Calculated mean nearest-neighbour distance, formation energy and minimum optical phonon frequency for crystals that contain nitrogen

I calculated the mean nearest-neighbour distance, formation energy and minimum optical phonon frequency for 14 crystals that contain nitrogen with PET-OMat-S, using UPET 0.3.1, and put the results in the table below.

| crystal | mean nearest-neighbour distance (Å) | formation energy (eV/atom) | min. optical phonon at Γ (cm⁻¹) |
|---|---|---|---|
| ScAl2Ga3N6 (Cm) | 1.94 | -0.988 | 137.1 |
| Ga3AlN4 (P3m1) | 1.94 | -0.750 | 109.6 |
| MgScGaSnN4 (Pm) | 2.04 | -0.695 | 100.7 |
| ZrTi2V2N5 (Cm) | 2.04 | -1.441 | 76.2 |
| ZrV2CN2 (Imm2) | 2.07 | -1.006 | 107.2 |
| Nb3AlCN3 (Pmm2) | 2.14 | -0.791 | -94.2 |
| AlGaSbN (Pm) | 2.14 | -0.222 | 53.9 |
| Al2In5Sb2N5 (R3m) | 2.17 | -0.061 | 13.1 |
| CdGeSbN (P3m1) | 2.18 | 0.252 | 56.2 |
| TaMo2CN2 (Cm) | 2.19 | -0.591 | 194.7 |
| TiNb4CN4 (R3m) | 2.19 | -1.019 | 83.8 |
| HfWMo2N4 (P2/m) | 2.20 | -0.673 | -126.6 |
| Zr4Nb2C3N3 (P-3m1) | 2.28 | -1.211 | 87.4 |
| Y4Sc3GaN8 (P2/m) | 2.30 | -1.565 | -72.1 |

In this set, knowing the formation energy doesn't tell you much about the mean nearest-neighbour distance.

If you see negative values among the phonon frequencies below, read them as imaginary frequencies. They tell you the structure isn't stable as it stands.